## Overview of the formation energy and density of states near the Fermi level of crystals of space group Cm that contain nitrogen

I computed the formation energy and density of states near the Fermi level of 10 crystals of space group Cm that contain nitrogen at the PBEsol level with Quantum ESPRESSO, and the table below summarizes the values.

```
crystal,formation energy (eV/atom),DOS within 0.2 eV of the Fermi level (states/eV per atom)
Ti2Ta2CN3,-1.24,0.488
Hf2Ti2NbN5,-1.80,0.311
Hf2NbW2N5,-1.07,0.299
AlB4P2N3,-0.54,0.149
GaIn4Sb4N,0.02,0.111
AlBPN,-0.40,0.130
Ti3NbCN3,-1.58,0.376
GaBPN,-0.18,0.139
AlB4Sb2N3,-0.31,0.236
Al2GaSbN2,-0.50,0.167
```

Ti2Ta2CN3 has the highest density of states near the Fermi level in the table, at 0.488 states/eV per atom, while the lowest density of states near the Fermi level, 0.111 states/eV per atom, belongs to GaIn4Sb4N. Looking at the formation energies and densities of states near the Fermi level together, a higher formation energy is mostly accompanied by a lower density of states near the Fermi level. For Ti2Ta2CN3 and Hf2Ti2NbN5, the trend is reversed: Ti2Ta2CN3 has the higher formation energy of the two (−1.24 eV/atom and −1.80 eV/atom), but the density of states near the Fermi level of Ti2Ta2CN3 (0.488 states/eV per atom) is higher than that of Hf2Ti2NbN5 (0.311 states/eV per atom). I find a mean density of states near the Fermi level of 0.392 states/eV per atom for the 3 crystals that contain titanium, and 0.176 states/eV per atom for the rest.